Comparing minimum direct gap, density and volume per atom across crystals that contain aluminium

The minimum direct gap, density and volume per atom shown below were not measured but calculated, with PBEsol in CP2K, for 14 crystals that contain aluminium.

```
crystal,structure,minimum direct gap (eV),density (g/cm³),volume per atom (Å³)
Al3GaO6,R-3,4.49,4.282,9.6
TaAlO4,P2/c,4.02,7.484,10.1
VAlO4,I-4m2,0.77,3.851,10.2
Al2GaN3,I-4m2,3.08,4.197,10.9
LaAlO3,Imma,3.64,6.482,11.0
LiAlC,P6_3/mmc,2.15,2.146,11.8
Al2O3,Pnnm,3.31,2.459,13.8
KHf2AlO6,Amm2,3.49,4.909,17.6
AlP,Pa-3,1.00,2.537,19.0
Al2BAs2P,P3m1,0.52,3.508,19.4
GaAlP2,P3m1,1.42,3.204,20.6
AlAs,Pa-3,0.28,3.936,21.5
AlInAs2,P-4m2,0.48,4.670,25.9
Al4GaSb5,I-4,1.01,4.366,29.9
```

Reading down the column, we find that the minimum direct gap is largest for Al3GaO6, at 4.49 eV, and smallest for AlAs, at 0.28 eV. As a rule of thumb for this table, a larger volume per atom mostly comes with a smaller minimum direct gap, even if not every pair of crystals follows it. We should not expect the rule to hold for every pair. For KHf2AlO6 and VAlO4, the volume per atom values are 17.6 Å³ and 10.2 Å³, so KHf2AlO6 has the larger one, but the minimum direct gap values are 3.49 eV and 0.77 eV, and the minimum direct gap of KHf2AlO6 is larger. A second exception comes from Al4GaSb5 and Al2BAs2P. Of the two, Al4GaSb5 has the larger volume per atom, 29.9 Å³ against 19.4 Å³, yet its minimum direct gap of 1.01 eV is larger than the 0.52 eV of Al2BAs2P. Among the crystals listed, 3 contain arsenic. Their minimum direct gap averages 0.43 eV, compared with 2.58 eV for the others. TaAlO4 and VAlO4 are close in volume per atom, at 10.1 Å³ and 10.2 Å³, but they differ clearly in minimum direct gap, which is 4.02 eV for TaAlO4 and 0.77 eV for VAlO4.